For 13 crystals that contain iron, the Fermi velocity, volume per atom and net spin moment per atom were calculated with optB86b-vdW using VASP 6.6.1. The results are collected in the following table.

```
crystal,structure,mean Fermi velocity (×10⁵ m/s),volume per atom (Å³),net moment per atom (μB)
FePt3,Cu3Au type,3.063,14.7,1.075
FePd,CsCl type,2.748,13.8,1.685
Fe2PdPt,P4/mmm,4.134,13.6,1.602
FeNiPdPt,Pmmm,2.878,13.3,1.148
FeNiPt,P3m1,3.898,12.9,1.243
ZnCrFeNi,P4mm,1.686,12.4,1.507
FeCo2Pt,P2/m,2.903,12.3,1.598
FeCo2Pd,P2/m,2.981,12.1,1.602
FeNi,CsCl type,2.382,11.3,1.694
Fe2Co,Fmmm,3.536,11.2,2.245
FeCo,CsCl type,3.167,11.2,2.211
CrFeNiCu,P4mm,2.488,11.1,0.626
MnFe,CsCl type,3.073,10.8,1.524
```

The largest net spin moment per atom in the table belongs to Fe2Co (2.245 μB), the smallest to CrFeNiCu (0.626 μB). No clear relation between the net spin moment per atom and the volume per atom can be seen in this table.